The table lists the volume per atom and density of 15 crystals of two elements, calculated with HSE12s in VASP 6.6.1. No calculation enters the mean atomic mass, which is fixed by the chemical formula.

\begin{tabular}{lrrrr}
\hline
crystal & structure & volume per atom (Å³) & density (g/cm³) & mean atomic mass (u) \\
\hline
HfBe2 & P6/mmm & 12.967 & 8.39 & 66 \\
Al2Ir & antifluorite & 16.546 & 8.24 & 82 \\
Al2Pt & antifluorite & 17.009 & 8.10 & 83 \\
SrPb2 & CdI2 type & 35.146 & 7.91 & 167 \\
CdO & P6\_3/mmc & 15.318 & 6.96 & 64 \\
CoSi & CsCl type & 10.498 & 6.88 & 44 \\
ZnO & P6\_3/mmc & 11.348 & 5.95 & 41 \\
NbSi2 & I4/mmm & 14.400 & 5.73 & 50 \\
InSb & wurtzite & 34.877 & 5.63 & 118 \\
InAs & zinc blende & 28.228 & 5.58 & 95 \\
GaP & rock salt & 16.631 & 5.03 & 50 \\
TiP & rock salt & 14.976 & 4.37 & 39 \\
TiSi & CsCl type & 14.673 & 4.30 & 38 \\
TiSi2 & I4/mmm & 13.874 & 4.15 & 35 \\
ScP & rock salt & 18.761 & 3.36 & 38 \\
\hline
\end{tabular}

The density is highest for HfBe2 (8.39 g/cm³) and lowest for ScP (3.36 g/cm³). Where the density is higher, the mean atomic mass is usually higher too. Compared with InSb, HfBe2 has a higher density (8.39 g/cm³ against 5.63 g/cm³) but a lower mean atomic mass (66 u against 118 u), contrary to the trend. The lower density of InSb follows from its larger volume per atom: 34.877 Å³ for InSb and 12.967 Å³ for HfBe2. This outweighs its heavier atoms. Although their density is almost equal, at 5.73 g/cm³ for NbSi2 and 5.63 g/cm³ for InSb, the two differ clearly in mean atomic mass: 50 u against 118 u. Averaged over the 3 crystals that contain phosphorus, the density is 4.25 g/cm³, against 6.49 g/cm³ for the other crystals.